The table gives calculated formation energy, band gap, mean nearest-neighbour distance and density for 9 crystals that contain sulfur. The calculations were done in VASP 6.6.1 at the optB86b-vdW level.

| crystal | formation energy (eV/atom) | band gap (eV) | mean nearest-neighbour distance (Å) | density (g/cm³) |
|---|---|---|---|---|
| Bi4Te4SeS (P2/m) | -0.322 | 0.17 | 3.046 | 7.533 |
| ReMoSe2S2 (P-6m2) | -0.571 | 0.00 | 2.479 | 7.466 |
| WMoS4 (P-3m1) | -1.022 | 0.90 | 2.411 | 6.299 |
| InTlS2 (I222) | -0.437 | 0.26 | 2.719 | 6.252 |
| NbWS4 (P-6m2) | -1.073 | 0.00 | 2.449 | 6.006 |
| WSnS4 (P-3m1) | -0.521 | 0.00 | 2.509 | 5.935 |
| TiSn3S8 (R-3m) | -0.737 | 0.43 | 2.515 | 4.058 |
| Zr3TiS8 (R-3m) | -1.647 | 0.00 | 2.497 | 3.635 |
| BeS (zinc blende) | -1.243 | 3.14 | 2.108 | 2.365 |

Crystals with a higher formation energy mostly also have a higher density. WSnS4 and WMoS4 depart from this pattern. The formation energy is higher for WSnS4 (-0.521 eV/atom) than for WMoS4 (-1.022 eV/atom), yet the density of WSnS4, at 5.935 g/cm³, is lower than the 6.299 g/cm³ found for WMoS4.